**Density, volume per atom and minimum direct gap in crystals that contain nitrogen**

With revPBE+D3(BJ) in CP2K, we calculate the density, volume per atom and minimum direct gap of 18 crystals that contain nitrogen and list them below. The column of mean atomic mass needs no calculation. We read it off the formula.

| crystal | structure | mean atomic mass (u) | density (g/cm³) | volume per atom (Å³) | minimum direct gap (eV) |
|---|---|---|---|---|---|
| KNO2 | Cm | 21.3 | 1.810 | 19.5 | 2.623 |
| Si2N2O | Cmc2_1 | 20.0 | 2.880 | 11.6 | 5.500 |
| Sr2CN2Cl2 | C2/m | 40.9 | 3.171 | 21.4 | 4.896 |
| GaB3PN3 | Pmm2 | 21.9 | 3.238 | 11.2 | 1.543 |
| AlN | zinc blende | 20.5 | 3.345 | 10.2 | 4.470 |
| BN | wurtzite | 12.4 | 3.542 | 5.8 | 8.361 |
| BN | zinc blende | 12.4 | 3.552 | 5.8 | 8.878 |
| AlN | P6_3/mmc | 20.5 | 3.596 | 9.5 | 3.741 |
| BN | NiAs type | 12.4 | 3.900 | 5.3 | 5.334 |
| Si3N4 | Fd-3m | 20.0 | 4.107 | 8.1 | 3.551 |
| Si2GeN4 | Cc | 26.4 | 4.366 | 10.0 | 3.637 |
| GaAlN2 | P-4m2 | 31.2 | 4.791 | 10.8 | 2.935 |
| GaAlN2 | P4/mmm | 31.2 | 5.905 | 8.8 | 2.415 |
| Ga4InN5 | I-4m2 | 46.4 | 6.251 | 12.3 | 0.988 |
| GaInN2 | R3m | 53.1 | 6.450 | 13.7 | 0.202 |
| Si2PbN4 | Cc | 45.6 | 6.456 | 11.7 | 1.187 |
| Sn3N4 | Fd-3m | 58.9 | 7.299 | 13.4 | 0.471 |
| AlIn2N3 | P-3m1 | 49.8 | 7.404 | 11.2 | 1.147 |

Where the mean atomic mass is higher, the volume per atom tends to be larger too. GaAlN2 (P4/mmm) and Si2N2O break the tendency. The mean atomic mass is higher for GaAlN2 (P4/mmm) (31.2 u, against 20.0 u), while the volume per atom is smaller for GaAlN2 (P4/mmm) (8.8 Å³, against 11.6 Å³). The mean volume per atom comes to 7.0 Å³ for the 4 crystals that contain boron, against 12.3 Å³ for the rest.